This table covers 7 crystals that contain selenium. For each, it gives the shear modulus and band gap, calculated with PBE in VASP 6.6.1.

```
crystal       structure  shear modulus (GPa)  band gap (eV)
NaLiSc2Se4       P4/mmm                   37            0.0
MgZn2CdTe3Se         Pm                   17            0.9
NdSe          rock salt                   27            0.0
RuSe2              Pa-3                   94            0.3
ZnCdSe2           I-42d                   20            0.7
ZnBe3TeSe2S          Cm                   42            1.7
Ca3Se2S            P3m1                   30            2.0
```

The shear modulus does not follow the band gap in any clear way here.

Some of these crystals exist only on paper. The calculations do not show whether all of them can be made.